**Exercise on films that contain phosphorus: minimum direct gap, mean nearest-neighbour distance and ionisation energy**

We start from 10 films that contain phosphorus. For each of them the table gives the minimum direct gap, mean nearest-neighbour distance and ionisation energy, calculated at the PBEsol level with GPAW 26.7.0.

```
crystal           crystal structure                    film  minimum direct gap (eV)  mean nearest-neighbour distance (Å)  ionisation energy (eV)
Al5As3P2(100)                  Imm2                   4.0 Å                    2.041                                 2.34                    5.81
MgZnPI(11-20)                  P3m1                   4.3 Å                    2.395                                 2.37                    5.60
Al2InP3(11-20)                 P3m1                   5.9 Å                    0.574                                 2.37                    5.55
Al2InAsP2(11-20)               P3m1                   8.0 Å                    1.469                                 2.39                    5.50
Al2BP3(100)                   I-4m2                   3.6 Å                    1.599                                 2.11                    5.30
In2AsP(11-20)                   R3m                   8.4 Å                    1.061                                 2.55                    5.07
SiGeP2(010)                      Cm                   3.5 Å                    0.994                                 2.23                    5.04
Ga2AsP(11-20)                   R3m                   4.0 Å                    0.752                                 2.35                    5.01
In3SbAsP(11-20)                P3m1                   6.5 Å                    0.562                                 2.61                    4.93
In2SbP(11-20)                     –  9 Å, Sb at the surface                    0.932                                 2.60                    4.87
```

- Crystals with a larger minimum direct gap mostly have a higher ionisation energy as well, although this is a tendency rather than a strict rule.
- In2AsP(11-20) and Al2InP3(11-20) go against this. The minimum direct gap is larger for In2AsP(11-20) (1.061 eV) than for Al2InP3(11-20) (0.574 eV), whereas the ionisation energy of In2AsP(11-20), 5.07 eV, is lower than that of Al2InP3(11-20), 5.55 eV.
- If we take only the 5 crystals that contain indium, we find a mean minimum direct gap of 0.920 eV, compared with 1.556 eV for all others.
- Of the crystals in the table, MgZnPI(11-20) has the largest minimum direct gap, 2.395 eV, and In3SbAsP(11-20) has the smallest, 0.562 eV.